We calculated the mean nearest-neighbour distance and density of 13 crystals of three elements with optB86b-vdW, using VASP, and collected the results in the table. Unlike the other columns, the mean atomic mass comes from the chemical formula, not from the calculations.

```json
[
  {"crystal": "CdHg3O4", "structure": "Pm", "mean nearest-neighbour distance (Å)": 2.09, "density (g/cm³)": 10.329, "mean atomic mass (u)": 97.3},
  {"crystal": "TaNb4N5", "structure": "C2/m", "mean nearest-neighbour distance (Å)": 2.17, "density (g/cm³)": 9.449, "mean atomic mass (u)": 62.3},
  {"crystal": "WAsBr", "structure": "P6_3mc", "mean nearest-neighbour distance (Å)": 2.58, "density (g/cm³)": 9.181, "mean atomic mass (u)": 112.9},
  {"crystal": "WSO", "structure": "Cmmm", "mean nearest-neighbour distance (Å)": 2.13, "density (g/cm³)": 8.936, "mean atomic mass (u)": 77.3},
  {"crystal": "Zn2SnPb", "structure": "Pm", "mean nearest-neighbour distance (Å)": 2.77, "density (g/cm³)": 8.455, "mean atomic mass (u)": 114.2},
  {"crystal": "In2Ni3Cu", "structure": "P-6m2", "mean nearest-neighbour distance (Å)": 2.51, "density (g/cm³)": 8.201, "mean atomic mass (u)": 78.2},
  {"crystal": "GePb2C", "structure": "R3m", "mean nearest-neighbour distance (Å)": 2.45, "density (g/cm³)": 8.007, "mean atomic mass (u)": 124.8},
  {"crystal": "Cr6GeSn", "structure": "P-6m2", "mean nearest-neighbour distance (Å)": 2.46, "density (g/cm³)": 7.984, "mean atomic mass (u)": 62.9},
  {"crystal": "BaAgBi", "structure": "P6_3/mmc", "mean nearest-neighbour distance (Å)": 3.14, "density (g/cm³)": 7.718, "mean atomic mass (u)": 151.4},
  {"crystal": "Sn2Se3S", "structure": "Pm", "mean nearest-neighbour distance (Å)": 2.68, "density (g/cm³)": 5.516, "mean atomic mass (u)": 84.4},
  {"crystal": "Sc2AlN3", "structure": "I4/mmm", "mean nearest-neighbour distance (Å)": 2.10, "density (g/cm³)": 4.186, "mean atomic mass (u)": 26.5},
  {"crystal": "MgSO", "structure": "R3m", "mean nearest-neighbour distance (Å)": 1.89, "density (g/cm³)": 2.754, "mean atomic mass (u)": 24.1},
  {"crystal": "NaHF2", "structure": "R-3m", "mean nearest-neighbour distance (Å)": 1.44, "density (g/cm³)": 2.167, "mean atomic mass (u)": 15.5}
]
```

The largest mean nearest-neighbour distance in the table belongs to BaAgBi (3.14 Å), the smallest to NaHF2 (1.44 Å). In most cases a crystal with a higher mean atomic mass than another also has a larger mean nearest-neighbour distance. Cr6GeSn and CdHg3O4 break the rule: CdHg3O4 has a higher mean atomic mass (97.3 u against 62.9 u) and still a smaller mean nearest-neighbour distance (2.09 Å against 2.46 Å).